The bulk modulus, Young's modulus, longitudinal speed of sound and volume per atom shown in the table for 10 crystals of space group Fd-3m are not measured but computed, using PBEsol as implemented in VASP.

```
crystal,bulk modulus (GPa),Young's modulus (GPa),longitudinal speed of sound (km/s),volume per atom (Å³)
ZrS2,41.65,69,4.58,22.732
TiS2,52.92,79,5.32,18.500
Nb,182.82,137,5.43,18.217
LiAl,49.91,86,7.37,15.850
LiZn,48.65,75,4.54,13.904
Cd2Sb2O7,169.48,220,6.37,12.513
MoO2,107.90,88,4.88,11.193
Sc2Ti2O7,205.53,261,8.96,10.597
Lu2Si2O7,244.40,366,7.42,9.804
Si3N4,308.65,599,12.72,8.301
```

As a tendency, the crystals whose volume per atom is larger show a lower Young's modulus, even if a few do not fit. Nb and LiZn run against this tendency. Nb has the larger volume per atom (18.217 Å³ against 13.904 Å³), while its Young's modulus of 137 GPa is higher than the 75 GPa of LiZn.